Below are the ionisation energy and band gap for 17 films that contain antimony, calculated with LDA as implemented in CP2K 2026.2. These calculations start from structures that had already been relaxed with PBEsol.

| crystal | crystal structure | film | ionisation energy (eV) | band gap (eV) |
|---|---|---|---|---|
| GaAlSb2(11-20) | R3m | 8.7 Å | 4.85 | 0.63 |
| AlIn2Sb2P(11-20) | P3m1 | 6.5 Å | 5.13 | 0.38 |
| Na6BiSb(11-20) | P-6m2 | 10.7 Å | 3.70 | 0.29 |
| NaSbTe2(11-20) | R-3m | 10.9 Å | 4.78 | 0.48 |
| AlIn4Sb2P3(11-20) | R3m | 4.3 Å | 5.40 | 1.56 |
| AlBSbN(11-20) | R3m | 6.8 Å | 4.53 | 0.33 |
| Al2Ga3Sb3As2(010) | Cm | 8.4 Å | 4.96 | 0.78 |
| Al2Ga2SbP2Cl3(100) | – | 10 Å, Sb at the surface | 5.22 | 1.23 |
| Al4Sb3As(010) | Cm | 8.6 Å | 5.13 | 0.79 |
| Al7Sb2As5(110) | – | 14 Å, Sb at the surface | 4.91 | 0.34 |
| Al2Ga2InSb5(11-20) | R3m | 8.8 Å | 4.83 | 0.66 |
| Al2Ga3Sb4As(010) | Cm | 8.6 Å | 4.88 | 0.70 |
| GaInSbP(11-20) | P3m1 | 4.2 Å | 5.47 | 1.56 |
| K3Sb(0001) | P6_3/mmc | 5.3 Å | 2.49 | 0.52 |
| InSb(11-20) | wurtzite | 4.6 Å | 5.15 | 1.30 |
| Sb4Te3Se3(010) | C2/m | 8.3 Å | 5.07 | 0.79 |
| Ga2InSbAs2(11-20) | P3m1 | 8.4 Å | 4.86 | 0.80 |

Of all the entries, GaInSbP(11-20) shows the highest ionisation energy (5.47 eV) and K3Sb(0001) the lowest (2.49 eV). There is a general tendency for the ionisation energy to be higher where the band gap is larger, with some exceptions. This does not hold for Ga2InSbAs2(11-20) and AlIn2Sb2P(11-20): the band gap of Ga2InSbAs2(11-20) is larger (0.80 eV compared with 0.38 eV), but its ionisation energy is lower, 4.86 eV against 5.13 eV.